Listed here are 9 sheets that contain tellurium with their mean nearest-neighbour distance and maximum atomic spin moment. All values were calculated with LDA in CP2K 2026.2.

```
crystal	form	mean nearest-neighbour distance (Å)	max. spin moment of an atom (μB)
MnBi2Te4	2 layers	2.948	4.566
MnBiSbTe4	2 layers	2.927	4.544
MnBi2Te2Se2	2 layers	2.835	4.531
MnBi2Te2S2	2 layers	2.776	4.556
CrSnTe3	single layer	2.719	3.436
VTe2	turned 180°, Te over V	2.669	1.079
CrTe2	2 layers	2.650	2.983
CrGeTe3	2 layers	2.565	3.420
MnFeTe2	2 layers	2.541	2.445
```

At 2.948 Å, the mean nearest-neighbour distance of MnBi2Te4 is the largest in the table, while MnFeTe2 has the smallest, 2.541 Å. Crystals with a larger mean nearest-neighbour distance mostly have a larger maximum atomic spin moment as well. For VTe2 and CrGeTe3, the tendency is reversed. Although VTe2 has the larger mean nearest-neighbour distance (2.669 Å against 2.565 Å), its maximum atomic spin moment of 1.079 μB is smaller than that of CrGeTe3, 3.420 μB.